This table contains calculated defect formation energy, gap between filled and empty levels, outward shift of the neighbours and maximum shift of a host atom for 11 oxygen vacancies. Method: PBE. Code: VASP 6.6.1.

```
crystal,crystal structure,defect,defect formation energy (eV),gap between filled and empty levels (eV),mean outward shift of neighbours (Å),max. shift of a host atom (Å)
Bi2Se3O10,C2/c,"O vacancy (site 2 of 5), cell of 29 atoms",0.60,3.192,-0.3,0.45
SiO2,P2_13,"O vacancy (site 1 of 2), cell of 23 atoms",1.07,5.554,-0.3,0.79
TiSnPb2O6,Pmm2,"O vacancy (site 4 of 5), cell of 29 atoms",2.94,1.585,0.0,0.73
In2SiGeO7,Cm,"O vacancy (site 2 of 5), cell of 32 atoms",3.22,2.010,-0.2,0.68
SiGe2SnO8,Pmmm,"O vacancy (next to 1 Si), cell of 35 atoms",3.31,1.475,0.2,0.28
Mg2ZnO3,Immm,"O vacancy (site 2 of 2), cell of 29 atoms",5.47,2.107,0.0,0.27
HfSi2SnO8,Cmm2,"O vacancy (site 4 of 4), cell of 23 atoms",5.48,1.433,-0.1,0.40
Li2TaNbO6,Amm2,"O vacancy (next to 1 Li, 1 Nb and 1 Ta), cell of 29 atoms",5.66,0.989,0.1,0.21
YScSi2O7,C2,"O vacancy (site 2 of 4), cell of 32 atoms",5.95,2.829,-0.2,0.20
Y2O3,R-3c,"O vacancy, cell of 29 atoms",6.64,1.293,0.1,0.09
SrBe3O4,P-62c,"O vacancy (3-fold site), cell of 47 atoms",6.93,1.959,0.0,0.08
```

The table shows a broad inverse relation between defect formation energy and maximum shift of a host atom: a higher defect formation energy usually accompanies a smaller maximum shift of a host atom. A deviation: the O vacancy in TiSnPb2O6 has defect formation energy 2.94 eV and maximum shift of a host atom 0.73 Å, while the O vacancy in Bi2Se3O10 has defect formation energy 0.60 eV and maximum shift of a host atom 0.45 Å. Although the defect formation energy of the O vacancy in TiSnPb2O6 is higher, its maximum shift of a host atom is larger.

All defects are taken as neutral, and their energies are for atoms exchanged with the pure elements.